Calculated density and volume per atom for crystals of space group P4/mmm

I calculated the density and volume per atom for 8 crystals of space group P4/mmm with PBE, using VASP, and put the results in the table below. The mean atomic mass isn't a calculated result. It follows directly from the formula.

```
crystal	density (g/cm³)	mean atomic mass (u)	volume per atom (Å³)
ZnSi2N2	3.81	29.91	13.02
B3As5	5.57	50.88	15.17
Lu4SiF	8.57	124.49	24.13
Pd3Bi2Br	9.22	136.19	24.52
Ga4SeS	4.11	64.99	26.26
BaPbH	5.08	115.18	37.61
TiSnTe3	4.52	109.88	40.38
Rb2Ag	2.44	92.94	63.13
```

Pd3Bi2Br has the highest density in the table (9.22 g/cm³), and Rb2Ag has the lowest density (2.44 g/cm³). Crystals with a higher mean atomic mass mostly have a higher density as well, though not in every case.

It doesn't hold for TiSnTe3 and B3As5. With 109.88 u against 50.88 u, TiSnTe3 has the higher mean atomic mass of the two, yet its density (4.52 g/cm³) is lower than that of B3As5 (5.57 g/cm³). For TiSnTe3 the atoms are heavier than for B3As5, but the volume per atom is larger as well (40.38 Å³ against 15.17 Å³). Density is the ratio of mass to volume, and here the volume wins, so TiSnTe3 ends up less dense.